# Table of mean nearest-neighbour distance, formation energy and band gap, crystals of space group C2/m

This entry records calculated mean nearest-neighbour distance, formation energy and band gap for 10 crystals of space group C2/m. All values were obtained with BEEF-vdW as implemented in VASP.

| crystal | mean nearest-neighbour distance (Å) | formation energy (eV/atom) | band gap (eV) |
|---|---|---|---|
| FeRu5Sn6 | 2.6994 | -0.008 | 0.00 |
| Y2Si2O7 | 1.7549 | -3.315 | 5.03 |
| Zn2SeS | 2.5534 | -0.467 | 0.00 |
| TiO2 | 1.8656 | -3.096 | 2.70 |
| NbGaO4 | 1.8960 | -2.378 | 3.63 |
| Al4NiCu | 2.6329 | -0.213 | 0.00 |
| Y2Si2Se7 | 2.3914 | -0.888 | 0.47 |
| MoP2 | 2.3978 | -0.463 | 0.00 |
| WP2 | 2.3932 | -0.328 | 0.00 |
| Y2Si2S7 | 2.2329 | -1.241 | 1.55 |

Taking the 3 crystals that contain oxygen as a group gives a mean band gap of 3.79 eV, compared with 0.29 eV for the rest of the table. A larger mean nearest-neighbour distance generally goes together with a smaller band gap in this table. NbGaO4 and TiO2 run against this tendency. NbGaO4 has the larger mean nearest-neighbour distance of the two (1.8960 Å against 1.8656 Å), yet its band gap is larger (3.63 eV against 2.70 eV).